**Volume per atom, formation energy and minimum direct gap for a set of crystals of space group Imm2**

Using VASP 6.6.1 with r2SCAN, we calculated the volume per atom, formation energy and minimum direct gap of 15 crystals of space group Imm2. The results are tabulated here. The formula alone determines the mean atomic mass listed in the table.

| crystal | volume per atom (Å³) | mean atomic mass (u) | formation energy (eV/atom) | minimum direct gap (eV) |
|---|---|---|---|---|
| LaScAl2O6 | 10.270 | 33.4 | -3.569 | 4.16 |
| ZrHfTiO6 | 10.306 | 46.0 | -3.535 | 2.15 |
| Zr2Si3O10 | 27.449 | 28.4 | -3.157 | 5.95 |
| TiSiO4 | 20.971 | 23.3 | -3.125 | 4.43 |
| SiGe2SnO8 | 9.639 | 35.0 | -2.058 | 2.60 |
| Cd2SiH2O5 | 14.029 | 33.5 | -1.716 | 2.90 |
| NaNO2 | 12.787 | 17.2 | -0.956 | 2.95 |
| Ga2Se2S | 24.259 | 65.9 | -0.735 | 1.87 |
| Zn5Te4Se | 27.317 | 91.6 | -0.612 | 1.58 |
| MgCdHgTe3 | 34.825 | 120.0 | -0.596 | 1.01 |
| Ga5SbAs2P2 | 22.848 | 68.2 | -0.396 | 0.84 |
| Zn2Hg3Te4Se | 31.418 | 132.2 | -0.344 | 0.15 |
| Al2GaSb2P | 26.072 | 66.4 | -0.331 | 0.88 |
| In2BAsP2 | 21.084 | 62.9 | -0.180 | 0.92 |
| Si3Ge2 | 21.064 | 45.9 | 0.012 | 0.59 |

A higher mean atomic mass mostly goes with a larger volume per atom, though not in every case. Compared with Zr2Si3O10, ZrHfTiO6 has a higher mean atomic mass (46.0 u versus 28.4 u) and yet a smaller volume per atom (10.306 Å³ versus 27.449 Å³). An additional deviation involves SiGe2SnO8 and TiSiO4. Despite a higher mean atomic mass of 35.0 u against 23.3 u for TiSiO4, SiGe2SnO8 has a volume per atom of 9.639 Å³, which is smaller than the value of 20.971 Å³ for TiSiO4. Among all entries, MgCdHgTe3 has the largest volume per atom at 34.825 Å³, while SiGe2SnO8 has the smallest at 9.639 Å³. ZrHfTiO6 and Si3Ge2 have nearly equal mean atomic masses (46.0 u and 45.9 u) but clearly different volumes per atom (10.306 Å³ and 21.064 Å³).

Calculations of this kind do not show whether all of these crystals can be made, and some exist only on paper.